# Calculated values of mean nearest-neighbour distance and formation energy across crystals of space group Cm

For 14 crystals of space group Cm, we calculated the mean nearest-neighbour distance and formation energy with PBEsol, using Quantum ESPRESSO 7.5, and the results are collected in the table below. The column for mean atomic mass is derived from each formula and does not depend on the calculations.

| crystal | mean nearest-neighbour distance (Å) | formation energy (eV/atom) | mean atomic mass (u) |
|---|---|---|---|
| AlB3PN3 | 1.574 | -0.702 | 17 |
| Al2InB3N6 | 1.673 | -0.759 | 24 |
| GaAl3N4 | 1.897 | -1.272 | 26 |
| TaNb5N10 | 1.987 | -1.039 | 49 |
| Hf7TiC5 | 2.208 | -0.821 | 104 |
| GaAlP2 | 2.360 | -0.490 | 40 |
| Zn4TeSeS2 | 2.378 | -0.625 | 67 |
| Mg2SeS | 2.477 | -1.316 | 40 |
| Ga2In4Sb3P3 | 2.531 | -0.125 | 88 |
| WMoSi3Ge | 2.597 | -0.413 | 73 |
| Hg4TeSe2S | 2.623 | -0.161 | 140 |
| Zn2CdHgTe4 | 2.678 | -0.296 | 119 |
| Mg3ZnCd2Te6 | 2.723 | -0.592 | 94 |
| ZnHg3Te4 | 2.732 | -0.171 | 147 |

Among these crystals, ZnHg3Te4 has the largest mean nearest-neighbour distance at 2.732 Å, while AlB3PN3 has the smallest at 1.574 Å. As a rule, though not without exceptions, a larger mean nearest-neighbour distance goes along with a higher mean atomic mass in this set.

Compare Mg2SeS with Hf7TiC5. The mean nearest-neighbour distance is larger for Mg2SeS (2.477 Å against 2.208 Å), but the mean atomic mass of Mg2SeS is lower (40 u against 104 u). With an almost equal mean nearest-neighbour distance, 2.597 Å for WMoSi3Ge and 2.623 Å for Hg4TeSe2S, the two crystals still differ clearly in their mean atomic mass: 73 u against 140 u.